For 10 crystals of space group P3m1 that contain sulfur, we calculated the band gaps with PBEsol in Elk 10.4.9, and the results are collected below. Structures were not relaxed in these runs but taken from a prior relaxation with PBE. No calculation is needed for the mean atomic mass, which is fixed by the chemical formula.

```
crystal     mean atomic mass (u)  band gap (eV)
Ga2CS                      45.88            1.0
CdHgSeS                   106.01            0.0
Mg2SeS                     39.91            2.6
Zn3CdSe2S2                 66.33            0.6
CdZnS2                     60.48            1.2
Cd4SeS3                    78.10            0.6
Zn2SeS                     60.45            1.3
Mg3Se2S                    43.82            2.5
MgCdSeS                    61.94            1.5
Cd2SeS                     83.96            0.6
```

A larger band gap tends to go with a lower mean atomic mass, although not in every case. One exception is MgCdSeS against Ga2CS: MgCdSeS has the larger band gap (1.5 eV against 1.0 eV), yet its mean atomic mass is higher, at 61.94 u compared with 45.88 u. The band gap is largest for Mg2SeS and smallest for CdHgSeS, at 2.6 eV and 0.0 eV respectively.